### Crystals of four elements: volume per atom and density

We calculated the volume per atom and density of 8 crystals of four elements. The method was PET-OMat-S, and the program was UPET 0.3.1. Unlike the other columns, the mean atomic mass is not computed. It is fixed by the composition. Calculations of this kind do not show whether all of these crystals can be made. Some of them exist only on paper.

| crystal | structure | mean atomic mass (u) | volume per atom (Å³) | density (g/cm³) |
|---|---|---|---|---|
| TiNbV2O8 | Cmm2 | 31 | 11.1 | 4.6 |
| MnInNiAu | P4/nmm | 106 | 16.2 | 10.9 |
| Zr4Co4Bi3Sb | P-43m | 112 | 19.8 | 9.4 |
| La3Ti3Al2C2 | P4mm | 64 | 20.5 | 5.2 |
| AlGaIn2S6 | P-6m2 | 52 | 21.4 | 4.0 |
| MgCd2HgS4 | I-42m | 72 | 25.5 | 4.7 |
| Al2InSb2As | Imm2 | 81 | 29.8 | 4.5 |
| K3BaSe2Br | P4/mmm | 70 | 41.5 | 2.8 |

Of all crystals listed, K3BaSe2Br has the largest volume per atom (41.5 Å³). TiNbV2O8 has the smallest volume per atom (11.1 Å³). Density and volume per atom tend to move in opposite directions. Where the density is higher, the volume per atom is usually smaller. Compare Zr4Co4Bi3Sb with TiNbV2O8. The density is 9.4 g/cm³ for Zr4Co4Bi3Sb and 4.6 g/cm³ for TiNbV2O8. The volume per atom, however, is 19.8 Å³ for Zr4Co4Bi3Sb and 11.1 Å³ for TiNbV2O8, so that of Zr4Co4Bi3Sb is larger. Density is mean atomic mass divided by volume per atom. For Zr4Co4Bi3Sb, the volume per atom is larger than for TiNbV2O8. The mean atomic mass, however, is 112 u compared with 31 u. This is why Zr4Co4Bi3Sb has the higher density.